**Computed band gap and ionisation energy across films that contain selenium**

For 7 films that contain selenium, the band gap and ionisation energy were calculated with AM05 using SIESTA, and the results are collected in the following table. Structural relaxation had already been done with PBE, and the calculations use those structures.

```
crystal	crystal structure	film	band gap (eV)	ionisation energy (eV)
Cd4SeS3(11-20)	P3m1	6.4 Å	2.1	5.994
MgCdSe2(11-20)	P3m1	6.5 Å	2.4	5.986
Mg4CdSe5(11-20)	R3m	8.5 Å	2.4	5.950
GaAgSe2(110)	I-42d	8.6 Å	1.4	5.630
CdHg4Se5(100)	I-4m2	8.9 Å	0.9	5.486
InCuSe2(110)	I-42d	6.2 Å	0.9	5.110
Pb5SeS4(100)	Immm	8.6 Å	1.3	4.619
```

A tendency can be seen for the band gap to be larger in crystals whose ionisation energy is higher. Against this trend, Cd4SeS3(11-20) has a higher ionisation energy than Mg4CdSe5(11-20) (5.994 eV and 5.950 eV), but a band gap that is smaller, 2.1 eV as opposed to 2.4 eV. Taken on their own, the 4 crystals that contain cadmium give a mean band gap of 1.9 eV, against 1.2 eV for the rest.